# Computed densities of states near the Fermi level for crystals of space group P-3m1

Calculations with PBEsol, run in Elk, supply the densities of states near the Fermi level of the 10 crystals of space group P-3m1 in the table. All calculations start from structures that r2SCAN had already relaxed. We derive the mean atomic mass from the formula rather than from the calculations.

```
crystal   mean atomic mass (u)  DOS within 0.2 eV of the Fermi level (states/eV per atom)
Al3NiRu2                  57.0                                                       0.23
GaAuSe2                  106.2                                                       0.37
Zn2CdSb2                  97.3                                                       0.26
CaSn2Sb2                 104.2                                                       0.55
HfMoN2                    75.6                                                       0.30
B2PN                      16.7                                                       0.28
HfCu2P2                   73.5                                                       0.13
Al3NiCu2                  44.5                                                       0.20
TaVC                      81.3                                                       0.38
PdRu                     103.7                                                       1.35
```

Of all entries, PdRu shows the highest density of states near the Fermi level (1.35 states/eV per atom), while HfCu2P2 shows the lowest (0.13 states/eV per atom). The table shows a tendency for the density of states near the Fermi level to increase along with the mean atomic mass. HfCu2P2 and B2PN run against this trend: HfCu2P2 has the higher mean atomic mass (73.5 u against 16.7 u), yet its density of states near the Fermi level is lower, 0.13 states/eV per atom against 0.28 states/eV per atom. With almost equal mean atomic mass (104.2 u for CaSn2Sb2, 103.7 u for PdRu), the two crystals still reach quite different values of density of states near the Fermi level, 0.55 states/eV per atom and 1.35 states/eV per atom.